Calculated electron affinity, ionisation energy and band gap of films with (010) faces

For 10 films with (010) faces, the table gives the electron affinity, ionisation energy and band gap as we calculate them with PBE+D3(BJ), using VASP. These calculations start from structures that we relax beforehand with PBEsol.

```
crystal,crystal structure,film,electron affinity (eV),ionisation energy (eV),band gap (eV)
Ba2Sn(010),Pnma,11.1 Å,2.2,2.44,0.21
Ba2CuO3(010),Immm,8.2 Å,2.4,3.05,0.65
AgBiO2(010),C2/m,8.8 Å,3.3,4.54,1.24
Al2In2PN3(010),Cm,8.8 Å,4.4,5.30,0.91
Al2GaP3(010),Imm2,17.4 Å,4.4,5.54,1.15
Si2GeN4(010),P2_1/m,5.9 Å,4.5,6.17,1.69
LiC(010),Immm,16.9 Å,3.5,6.21,2.70
CdBiBrO2(010),P2_1/m,8.4 Å,3.4,6.28,2.88
Si2N2O(010),Cmc2_1,11.0 Å,3.4,6.57,3.15
SnSiO4(010),Cmmm,12.9 Å,5.7,7.25,1.54
```

Crystals with a higher ionisation energy mostly have a larger band gap as well. SnSiO4(010) and LiC(010) go against this tendency. The ionisation energy of SnSiO4(010) is higher (7.25 eV against 6.21 eV), yet its band gap is smaller (1.54 eV against 2.70 eV).